## Crystals that contain yttrium: effective electron mass, effective hole mass and band gap

We ran LDA calculations in GPAW on 10 crystals that contain yttrium, and the table shows the resulting effective electron mass, effective hole mass and band gap. The geometries were taken from an earlier relaxation with PBE. While the other values are calculated, the mean atomic mass is read off from the composition given by the formula.

| crystal | structure | electron mass (mₑ) | mean atomic mass (u) | hole mass (mₑ) | band gap (eV) |
|---|---|---|---|---|---|
| YNbO4 | Cmmm | 0.87 | 40.97 | 2.306 | 2.18 |
| YAl2GaO6 | R3 | 0.37 | 30.86 | 2.051 | 3.90 |
| LaYAl2O6 | P-3m1 | 0.39 | 37.78 | 1.683 | 3.32 |
| CaYGaO4 | I4mm | 0.62 | 37.53 | 1.393 | 3.67 |
| LuYAl2O6 | P-3m1 | 0.38 | 41.38 | 1.272 | 3.38 |
| YGaIn2N4 | Cm | 0.10 | 55.54 | 1.192 | 0.39 |
| YScAl2O6 | P-3m1 | 0.42 | 28.38 | 1.171 | 3.74 |
| YInN2 | R-3m | 0.17 | 57.94 | 0.624 | 1.43 |
| YGa5N6 | P3m1 | 0.17 | 43.46 | 0.620 | 1.59 |
| YAl2InN4 | Pmm2 | 0.13 | 39.21 | 0.208 | 0.46 |

The largest effective hole mass in the table belongs to YNbO4 (2.306 mₑ), and the smallest to YAl2InN4 (0.208 mₑ). There is a general tendency for the effective hole mass to be larger in crystals whose effective electron mass is larger, with some exceptions. The tendency does not hold for YScAl2O6 and YAl2GaO6. Although the effective electron mass of YScAl2O6 is larger (0.42 mₑ against 0.37 mₑ), its effective hole mass is smaller than that of YAl2GaO6 (1.171 mₑ against 2.051 mₑ). If we separate out the 6 crystals that contain oxygen, their mean effective hole mass is 1.646 mₑ, against 0.661 mₑ for the remainder of the table. These results say nothing about whether every crystal listed here can be synthesised, and some are known only from calculations.